## Survey of transverse speed of sound, volume per atom and maximum zone-centre phonon frequency without LO shift across crystals that contain boron

For each of 9 crystals that contain boron, the transverse speed of sound, volume per atom and maximum zone-centre phonon frequency without LO shift given in the table were obtained from PBEsol calculations carried out with VASP.

| crystal | structure | transverse speed of sound (km/s) | volume per atom (Å³) | max. phonon at Γ, no LO shift (cm⁻¹) |
|---|---|---|---|---|
| NiB | CsCl type | 3.33 | 7.738 | 341.00 |
| NiB | Cmcm | 3.99 | 7.845 | 790.66 |
| CuBO2 | I-42d | 3.73 | 7.979 | 915.76 |
| GaBO3 | R-3c | 4.65 | 8.619 | 1232.23 |
| B2CS | I-42d | 8.34 | 8.708 | 1021.12 |
| TiB | Pnma | 6.53 | 10.402 | 787.29 |
| VAlB | Cmcm | 5.56 | 10.771 | 862.13 |
| LaVBN | P4/nmm | 3.23 | 13.787 | 1021.81 |
| Al2Ga2B3As7 | I-4m2 | 3.48 | 18.591 | 598.71 |

The highest transverse speed of sound in the table belongs to B2CS, with 8.34 km/s. At the other end of the range lies LaVBN, with 3.23 km/s. No consistent tendency in the transverse speed of sound can be read from the maximum zone-centre phonon frequency without LO shift for this set of crystals. For NiB (Cmcm) the maximum zone-centre phonon frequency without LO shift is 790.66 cm⁻¹, for TiB it is 787.29 cm⁻¹, practically the same. Their transverse speed of sound, however, is 3.99 km/s and 6.53 km/s respectively.